**Work function, mean nearest-neighbour distance and surface energy across films that contain germanium**

The table lists the work function, mean nearest-neighbour distance and surface energy of 7 films that contain germanium, all calculated with PBE in VASP.

| crystal | crystal structure | film | work function (eV) | mean nearest-neighbour distance (Å) | surface energy (J/m²) |
|---|---|---|---|---|---|
| Ni2SiGe(010) | Pmn2_1 | 5.4 Å | 4.715 | 2.3548 | 1.6 |
| Mn2SiGe(100) | P2_1 | 4.6 Å | 4.361 | 2.4108 | 1.4 |
| PtRuSiGe(001) | P2_1 | 14.7 Å | 4.376 | 2.5049 | 1.1 |
| LaPtGe(110) | I4_1md | 7.6 Å | 3.541 | 2.6768 | 1.0 |
| YPdGe(110) | half-Heusler | 9.1 Å | 3.249 | 2.6418 | 1.0 |
| Mn3Ge(0001) | P6_3/mmc | 4.2 Å | 4.587 | 2.4779 | 1.9 |
| LuAuGe(11-20) | P6_3mc | 6.7 Å | 4.319 | 2.7615 | 1.2 |

The work function and the surface energy mostly rise together in this table. Ni2SiGe(010) and Mn3Ge(0001) run against this trend: Ni2SiGe(010) has the larger work function (4.715 eV against 4.587 eV), yet its surface energy is lower, 1.6 J/m² against 1.9 J/m².